## A comparison of effective hole mass and band gap across crystals that contain oxygen

Calculations with PBE in SIESTA provide the effective hole mass and band gap of the 6 crystals that contain oxygen shown in the table below. The crystal structures had been relaxed beforehand with PBEsol. The mean atomic mass given in the table is not a result of the calculations but follows directly from the formula.

```json
[
  {"crystal": "BaHf2PbO6 (Pm)", "hole mass (mₑ)": 0.684, "mean atomic mass (u)": 80, "band gap (eV)": 3.7},
  {"crystal": "Hf3TiO8 (Pmm2)", "hole mass (mₑ)": 1.574, "mean atomic mass (u)": 59, "band gap (eV)": 2.7},
  {"crystal": "Ba2TaAlO6 (Fm-3m)", "hole mass (mₑ)": 1.145, "mean atomic mass (u)": 58, "band gap (eV)": 3.6},
  {"crystal": "BaHfAl2O6 (R32)", "hole mass (mₑ)": 1.072, "mean atomic mass (u)": 47, "band gap (eV)": 3.3},
  {"crystal": "ZrHfTiO6 (P3m1)", "hole mass (mₑ)": 0.716, "mean atomic mass (u)": 46, "band gap (eV)": 1.9},
  {"crystal": "TaVO5 (P2_1/m)", "hole mass (mₑ)": 2.504, "mean atomic mass (u)": 45, "band gap (eV)": 1.5}
]
```

Within this set, the largest band gap belongs to BaHf2PbO6 (3.7 eV), while the smallest band gap is found for TaVO5 (1.5 eV). Crystals with a larger band gap tend, on the whole, to have a higher mean atomic mass as well. One departure concerns Ba2TaAlO6 and Hf3TiO8. With a band gap of 3.6 eV, Ba2TaAlO6 exceeds Hf3TiO8 (2.7 eV), while its mean atomic mass, at 58 u, is lower than that of Hf3TiO8, at 59 u.